Calculated maximum atomic spin moments for crystals that contain arsenic

This table gives 8 crystals that contain arsenic with their maximum atomic spin moments, calculated in VASP with MS2. Before these runs, each structure was relaxed with PBEsol. Mean atomic mass is taken from the formula alone.

```
crystal       structure  mean atomic mass (u)  max. spin moment of an atom (μB)
Mn3Pd3AsP2          P-6                    69                              3.70
MnAs        zinc blende                    65                              3.77
VMnAs            P4/nmm                    60                              3.17
BaMoAs2O8          C2/m                    43                              1.64
BaMoAsPO8            Cm                    39                              1.72
NiAsO3              R3c                    36                              1.67
CrNiAs             Pmm2                    62                              2.99
Mn3Ni3AsP2          P-6                    53                              2.60
```

Of all entries, MnAs has the largest maximum atomic spin moment, 3.77 μB, and BaMoAs2O8 the smallest maximum atomic spin moment, 1.64 μB. A higher mean atomic mass generally goes with a larger maximum atomic spin moment here, though not in every case. Mn3Pd3AsP2 and MnAs go against this: Mn3Pd3AsP2 has the higher mean atomic mass (69 u against 65 u) but the smaller maximum atomic spin moment (3.70 μB against 3.77 μB). Mean maximum atomic spin moment: 1.68 μB for the 3 crystals that contain oxygen, 3.25 μB for the others. Calculations like these say nothing on whether all the crystals can be made. Some of them exist only on paper.